For 7 crystals of space group Pm, we compute the mean nearest-neighbour distance and minimum direct gap with r2SCAN+D3(BJ), using the unnamed code, and collect the results in the table below.

| crystal | mean nearest-neighbour distance (Å) | minimum direct gap (eV) |
|---|---|---|
| Al2Bi2Te3S3 | 2.62 | 0.8 |
| Ga2Bi2Te3S3 | 2.65 | 0.5 |
| In2Bi2Te3S3 | 2.75 | 0.9 |
| Bi2Sb2Te3S3 | 2.78 | 0.3 |
| Sn2AsPCl2 | 2.42 | 1.8 |
| Th2SeS5 | 2.51 | 2.2 |
| Ta3NbO10 | 1.89 | 3.3 |

Of all the crystals here, Ta3NbO10 shows the largest minimum direct gap, at 3.3 eV, while Bi2Sb2Te3S3 shows the smallest minimum direct gap, at 0.3 eV. As a rule, the table shows a smaller mean nearest-neighbour distance for crystals whose minimum direct gap is larger. The trend breaks for In2Bi2Te3S3 and Al2Bi2Te3S3. Although the minimum direct gap of In2Bi2Te3S3 is larger (0.9 eV, compared with 0.8 eV for Al2Bi2Te3S3), the mean nearest-neighbour distance of In2Bi2Te3S3 is larger (2.75 Å, compared with 2.62 Å).